The table lists the band gap and ionisation energy of 11 films that contain hafnium, calculated with PBE in VASP.

```
crystal         crystal structure                    film  band gap (eV)  ionisation energy (eV)
ZrHfSO3(010)                    –  10 Å, S at the surface          2.383                     7.0
Li2HfN2(10-11)              P-3m1                   5.0 Å          1.460                     2.7
ZrHfS4(100)                 I-4m2                  10.1 Å          1.014                     6.1
HfNF(001)                     P-1                  10.6 Å          2.249                     5.2
HfTiS4(010)                    Pc                   6.2 Å          1.276                     6.6
SrHfCO(11-20)                 R3m                   3.4 Å          0.616                     2.8
HfSiO4(100)                 I-4m2                   3.7 Å          3.741                     7.4
HfSnO4(010)                P2_1/m                   3.5 Å          2.800                     7.8
HfC(0001)                P6_3/mmc                   7.0 Å          0.774                     4.0
ZrHfTi2O8(100)               Imm2                  10.1 Å          1.717                     7.1
HfO2(001)                    Pnma                   9.8 Å          3.729                     7.6
```

On the whole, the band gap and the ionisation energy rise together: where the band gap is larger, the ionisation energy is mostly higher too. An exception can be seen in Li2HfN2(10-11) and ZrHfS4(100). With a band gap of 1.460 eV against 1.014 eV, Li2HfN2(10-11) has the larger band gap, and still its ionisation energy is lower: 2.7 eV against 6.1 eV for ZrHfS4(100).